Computed mean nearest-neighbour distance and surface energy of selected films with (110) faces

For 11 films with (110) faces, the mean nearest-neighbour distance and surface energy given below were obtained from MACE-MPA-0 calculations performed in MACE 0.3.16.

\begin{tabular}{lrrrr}
\hline
crystal & crystal structure & film & mean nearest-neighbour distance (Å) & surface energy (J/m²) \\
\hline
Cs2IBr(110) & P4/mmm & 15.5 Å & 3.82 & 0.1 \\
La2CuSi(110) & P4/mmm & 5.1 Å & 2.93 & 0.6 \\
MgCdAg2(110) & Heusler & 9.3 Å & 2.91 & 0.7 \\
Li3Au(110) & Fm-3m & 11.0 Å & 2.67 & 0.5 \\
ZnCuPt2(110) & Heusler & 6.4 Å & 2.61 & 1.3 \\
ZrTiCu2(110) & P4/mmm & 4.4 Å & 2.60 & 1.5 \\
NbAs(110) & I4\_1md & 4.9 Å & 2.58 & 1.4 \\
TiFe(110) & CsCl type & 12.4 Å & 2.51 & 2.4 \\
Cr(110) & bcc & 6.0 Å & 2.47 & 3.1 \\
BeOs2Si(110) & Heusler & 8.1 Å & 2.45 & 2.2 \\
AlCo(110) & CsCl type & 12.0 Å & 2.44 & 2.1 \\
\hline
\end{tabular}

For the majority of entries, a larger mean nearest-neighbour distance is accompanied by a lower surface energy. TiFe(110) and AlCo(110) depart from this tendency. TiFe(110) has the larger mean nearest-neighbour distance (2.51 Å against 2.44 Å), yet its surface energy (2.4 J/m²) is higher than that of AlCo(110) (2.1 J/m²).